## Crystals that contain tin compared by maximum zone-centre phonon frequency without LO shift, Poisson's ratio and density

For 11 crystals that contain tin, the table gives the maximum zone-centre phonon frequency without LO shift, Poisson's ratio and density that PBE+D3(BJ) calculations in the unnamed plane-wave code yield.

\begin{tabular}{lrrrr}
\hline
crystal & structure & max. phonon at Γ, no LO shift (cm⁻¹) & Poisson's ratio & density (g/cm³) \\
\hline
SnPbO3 & Cmcm & 602 & 0.29 & 8.7 \\
TiSnSe3S & Pm & 327 & 0.28 & 5.3 \\
ZnSnSe2 & R3m & 241 & 0.28 & 5.3 \\
SiSnS4 & P-4m2 & 578 & 0.27 & 3.3 \\
ZnSn3O4 & Pmm2 & 530 & 0.25 & 5.8 \\
Sn4Se5S3 & Cm & 295 & 0.25 & 5.5 \\
PtSnS4 & P3m1 & 352 & 0.25 & 6.0 \\
Sn3Se2S4 & P-3m1 & 338 & 0.24 & 5.0 \\
PtSnSe2S2 & Pm & 307 & 0.24 & 7.0 \\
PtSnS4 & P2/m & 332 & 0.23 & 6.1 \\
GeSnF8 & C2/m & 758 & 0.16 & 4.2 \\
\hline
\end{tabular}

The lowest Poisson's ratio belongs to GeSnF8 (0.16), the highest Poisson's ratio to SnPbO3 (0.29). The Poisson's ratio does not follow the maximum zone-centre phonon frequency without LO shift in any clear way here.